## Computed maximum gap near the Fermi level and outward shift of the neighbours of oxygen vacancies

Using the unnamed code and PBEsol, we determined the maximum gap near the Fermi level and outward shift of the neighbours of 14 oxygen vacancies. The table summarizes these results.

| crystal | crystal structure | defect | max. gap near the Fermi level (eV) | mean outward shift of neighbours (Å) |
|---|---|---|---|---|
| TaAlO4 | Pbcn | O vacancy (next to 2 Al and 1 Ta), cell of 47 atoms | 2.3 | -0.040 |
| Al2Cd3SnO8 | Cm | O vacancy (site 8 of 8), cell of 27 atoms | 1.2 | 0.268 |
| In2O3 | R-3c | O vacancy, cell of 39 atoms | 1.0 | -0.037 |
| CeSO | P3m1 | O vacancy (site 2 of 3), cell of 35 atoms | 0.4 | 0.176 |
| YNbO4 | C2/c | O vacancy (3-fold site), cell of 23 atoms | 2.8 | -0.129 |
| LuGaO3 | C2/m | O vacancy (site 2 of 3), cell of 29 atoms | 2.1 | -0.346 |
| GeO2 | P4_2/mnm | O vacancy, cell of 47 atoms | 1.7 | -0.009 |
| HfTi3O8 | Cm | O vacancy (site 4 of 8), cell of 35 atoms | 2.2 | -0.033 |
| BaSr2Ti3O9 | P-3m1 | O vacancy (site 1 of 2), cell of 29 atoms | 2.1 | 0.152 |
| Sc2AlInO6 | R3 | O vacancy (site 1 of 2), cell of 39 atoms | 1.9 | 0.030 |
| W4S3O5 | – | O vacancy (site 3 of 4), sheet, cell of 35 atoms | 0.9 | -0.001 |
| SiGeSn2O8 | P2/m | O vacancy (next to 1 Ge and 2 Sn), cell of 47 atoms | 1.6 | -0.056 |
| K4IrO4 | I4/m | O vacancy, cell of 35 atoms | 0.3 | 0.416 |
| Hf2TiVO8 | Pm | O vacancy (site 6 of 8), cell of 23 atoms | 2.6 | -0.093 |

The extremes of the maximum gap near the Fermi level were 2.8 eV for the O vacancy in YNbO4 and 0.3 eV for the O vacancy in K4IrO4. The outward shift of the neighbours tended to fall as the maximum gap near the Fermi level rose. The comparison of the O vacancy in BaSr2Ti3O9 with the O vacancy in In2O3 ran counter to this: a maximum gap near the Fermi level of 2.1 eV against 1.0 eV came with an outward shift of the neighbours of 0.152 Å against -0.037 Å, so the outward shift of the neighbours of the O vacancy in BaSr2Ti3O9 was larger. The O vacancy in HfTi3O8 and the O vacancy in SiGeSn2O8 also departed from the trend. Although the maximum gap near the Fermi level of the O vacancy in HfTi3O8 (2.2 eV) was larger than that of the O vacancy in SiGeSn2O8 (1.6 eV), the outward shift of the neighbours of the O vacancy in HfTi3O8 was larger, at -0.033 Å compared with -0.056 Å. The 3 crystals that contain titanium had a mean maximum gap near the Fermi level of 2.3 eV, compared with 1.5 eV for the others.